Bulk modulus, mean nearest-neighbour distance and formation energy computed for a set of crystals that contain aluminium

For this entry we calculated the bulk modulus, mean nearest-neighbour distance and formation energy of 10 crystals that contain aluminium, using PBEsol as implemented in the unnamed code.

| crystal | bulk modulus (GPa) | mean nearest-neighbour distance (Å) | formation energy (eV/atom) |
|---|---|---|---|
| TiAl5 (P-3m1) | 89.9 | 2.801 | −0.0818 |
| Ti2Al5Ag (Amm2) | 113.9 | 2.742 | −0.3080 |
| Al10WMo (P321) | 130.2 | 2.734 | −0.2003 |
| Al2PtRu (P4/mmm) | 217.9 | 2.602 | −0.9295 |
| Al2CoAg (Heusler) | 148.3 | 2.599 | −0.2076 |
| Al4CoNi2Ir (Pmmm) | 194.6 | 2.480 | −0.7077 |
| Al4SbAsP2 (I-42m) | 73.0 | 2.436 | −0.3896 |
| Sc5AlN6 (C2/m) | 216.7 | 2.174 | −1.8942 |
| Sc2AlGaO6 (R3) | 204.7 | 1.956 | −3.0053 |
| Sc3Al3Ga2In3BN12 (P3) | 168.4 | 1.904 | −0.8511 |

The formation energy and the mean nearest-neighbour distance mostly rise together here, with a few crystals out of step. For Al4SbAsP2 and Al2PtRu the rule breaks down. The formation energy is −0.3896 eV/atom for Al4SbAsP2 and −0.9295 eV/atom for Al2PtRu, while the mean nearest-neighbour distance is 2.436 Å for Al4SbAsP2 and 2.602 Å for Al2PtRu, so the mean nearest-neighbour distance of Al4SbAsP2 is smaller. Of all the entries, TiAl5 has the largest mean nearest-neighbour distance, at 2.801 Å, and Sc3Al3Ga2In3BN12 has the smallest, at 1.904 Å. Keep in mind that these calculations say nothing about whether every one of these crystals can actually be made. Some exist only on paper.